### Table of estimated Vickers hardness and transverse speed of sound, crystals of space group C2

For 17 crystals of space group C2, the estimated Vickers hardness and transverse speed of sound were calculated with GFN1-xTB in tblite 0.8.0. The values are given below. The mean atomic mass requires no calculation beyond the formula.

<table>
<tr><th>crystal</th><th>estimated Vickers hardness (GPa)</th><th>transverse speed of sound (km/s)</th><th>mean atomic mass (u)</th></tr>
<tr><td>Al2Ga3InP6</td><td>5.5</td><td>3.237</td><td>47.0</td></tr>
<tr><td>Al2Ga2SbAsP2</td><td>4.6</td><td>2.748</td><td>56.5</td></tr>
<tr><td>Al4GaInAs2P4</td><td>4.4</td><td>2.894</td><td>47.2</td></tr>
<tr><td>Al2AsP</td><td>5.0</td><td>3.276</td><td>40.0</td></tr>
<tr><td>In2AsP</td><td>2.8</td><td>1.919</td><td>83.9</td></tr>
<tr><td>In5As2P3</td><td>3.1</td><td>2.035</td><td>81.7</td></tr>
<tr><td>Al5As2P3</td><td>5.2</td><td>3.445</td><td>37.8</td></tr>
<tr><td>Al3GaIn6P10</td><td>4.4</td><td>2.727</td><td>57.5</td></tr>
<tr><td>AlGa2In2P5</td><td>4.9</td><td>2.895</td><td>55.1</td></tr>
<tr><td>AlGa3In6P10</td><td>4.6</td><td>2.697</td><td>61.7</td></tr>
<tr><td>B5As2P3</td><td>20.0</td><td>5.772</td><td>29.7</td></tr>
<tr><td>SiGe4Sn</td><td>4.9</td><td>2.445</td><td>72.9</td></tr>
<tr><td>AlGa3In2P6</td><td>5.2</td><td>2.984</td><td>54.3</td></tr>
<tr><td>Si3Ge5Sn2C10</td><td>16.2</td><td>4.426</td><td>40.2</td></tr>
<tr><td>Al3Ga4As7</td><td>4.4</td><td>2.520</td><td>63.2</td></tr>
<tr><td>Si5SnC6</td><td>18.6</td><td>5.564</td><td>27.6</td></tr>
<tr><td>Ga3In2P5</td><td>5.3</td><td>2.898</td><td>59.4</td></tr>
</table>

B5As2P3 has the highest estimated Vickers hardness (20.0 GPa) and In2AsP the lowest estimated Vickers hardness (2.8 GPa). A higher transverse speed of sound tends to go with a higher estimated Vickers hardness, though not in every case. An exception is Al4GaInAs2P4: its transverse speed of sound is higher than that of SiGe4Sn (2.894 km/s against 2.445 km/s), yet its estimated Vickers hardness is lower (4.4 GPa against 4.9 GPa). An exception is also observed between Al2AsP and Ga3In2P5. With transverse speed of sound values of 3.276 km/s and 2.898 km/s, the higher transverse speed of sound belongs to Al2AsP. However, the estimated Vickers hardness of Al2AsP (5.0 GPa) is lower than that of Ga3In2P5 (5.3 GPa). The 3 crystals that contain silicon have a mean estimated Vickers hardness of 13.2 GPa, the others one of 5.7 GPa.